The table lists the volume per atom, Poisson's ratio and elastic constant C11 of 10 crystals that contain silicon. All values were calculated with MACE-MPA-0 in MACE 0.3.16. Calculations of this kind do not show whether all of these crystals can be made. Some of them exist only on paper.

```
crystal       structure  volume per atom (Å³)  Poisson's ratio  C11 (GPa)
ZnSiBi2          P4/mmm                24.290           0.4375      54.25
LaGdSi4           I-4m2                20.354           0.2905     112.45
Si2Ge2SnC          P3m1                19.942           0.3168     138.14
ScHfSi         P6_3/mmc                18.541           0.2919     157.63
Co2PdRu2Si10        R3m                14.480           0.4312     189.19
Pd6SiGeSn           P-6                15.886           0.3728     190.27
Ni6SiGeSn           P-6                12.771           0.3856     201.29
NiSi2          fluorite                13.468           0.3617     219.63
TaPdSi            P-62m                14.952           0.3158     285.09
GaCuSiSnO6           R3                10.637           0.3280     334.30
```

Of the crystals listed, ZnSiBi2 has the highest Poisson's ratio, at 0.4375. The lowest Poisson's ratio belongs to LaGdSi4, at 0.2905. Within this table, the volume per atom and the Poisson's ratio show no evident correlation.